The following table gives the mean nearest-neighbour distance and minimum direct gap for 11 sheets that contain selenium. Every entry is the result of a revTPSS calculation performed with VASP.

```
crystal,mean nearest-neighbour distance (Å),minimum direct gap (eV)
Bi2Se3,2.904,1.4
Pb2SeS,2.742,1.5
InSe,2.656,1.9
In2SeS,2.596,2.0
AgBiSb2Se6,2.591,0.7
HfSeS,2.576,0.9
WMoSe4,2.524,1.6
AgBiAs2Se6,2.441,0.9
PtSeS,2.437,1.8
Ga2SeS,2.402,2.6
AgBiP2Se6,2.334,1.7
```

The minimum direct gap gives little indication of the mean nearest-neighbour distance here. The two do not appear to be related in any clear way. No crystal in the table exceeds Ga2SeS in minimum direct gap (2.6 eV), and none falls below AgBiSb2Se6 (0.7 eV). Among the crystals that contain silver, of which there are 3, the minimum direct gap averages 1.1 eV, while among the rest it averages 1.7 eV.